### Density, volume per atom and maximum atomic spin moment in crystals of space group P4/mmm that contain nickel, calculated values

For 7 crystals of space group P4/mmm that contain nickel, the table gives the density, volume per atom and maximum atomic spin moment as calculated with LDA using GPAW.

```
crystal  density (g/cm³)  volume per atom (Å³)  max. spin moment of an atom (μB)
MnAl2Ni            5.912                  11.8                             1.856
CoNiC2             7.883                   7.5                             0.673
MnZn2Ni            8.805                  11.5                             2.399
FeNi               9.204                  10.3                             2.277
CoNi               9.694                  10.1                             1.593
MnNi6Sn            9.784                  11.2                             2.663
MnNiAg2            9.829                  13.9                             3.563
```

At 13.9 Å³, the volume per atom of MnNiAg2 is the largest in the table. That of CoNiC2, at 7.5 Å³, is the smallest. In most cases, a crystal with a larger maximum atomic spin moment also has a larger volume per atom. MnNi6Sn runs against this: its maximum atomic spin moment is larger than that of MnAl2Ni (2.663 μB against 1.856 μB), yet its volume per atom is smaller (11.2 Å³ against 11.8 Å³). A mean volume per atom of 12.1 Å³ holds for the 4 crystals that contain manganese, and one of 9.3 Å³ for the others.